Calculated values, PBEsol in VASP: band gap and mean nearest-neighbour distance for 17 crystals of space group C222_1, one row per crystal.

```
crystal	band gap (eV)	mean nearest-neighbour distance (Å)
GeO2	3.4	1.7387
La3TaO7	3.6	2.1525
SnSiO4	3.0	1.6876
AlGa2In2Sb5	0.0	2.6964
Ti2Si3Ge	0.0	2.5285
MgZn2S3	2.4	2.3446
SiCO4	6.4	1.4261
Na2ZnGeO4	2.6	1.9159
Se2C	0.8	1.9909
Ti2SiGe3	0.0	2.5732
YGaSb2	0.0	2.8566
Ga2InP3	1.2	2.3879
AlIn2B2Sb5	0.0	2.4572
Al2GaP3	1.5	2.3625
RbLaSi4	0.0	2.6562
AlPO4	5.5	1.5677
Al3SbAs2	1.2	2.4987
```

The mean nearest-neighbour distance runs from 1.4261 Å for SiCO4 up to 2.8566 Å for YGaSb2. The band gap and the mean nearest-neighbour distance tend to move in opposite directions in this table, although a few rows break the pattern. Compare Al2GaP3 and Se2C. The band gap of Al2GaP3 is larger (1.5 eV against 0.8 eV), and still its mean nearest-neighbour distance is larger (2.3625 Å against 1.9909 Å). La3TaO7 and SnSiO4 likewise do not fit. I get a larger band gap for La3TaO7 (3.6 eV) than for SnSiO4 (3.0 eV), and still the mean nearest-neighbour distance of La3TaO7 (2.1525 Å) is larger than that of SnSiO4 (1.6876 Å). PBEsol tends to give band gaps smaller than the measured values.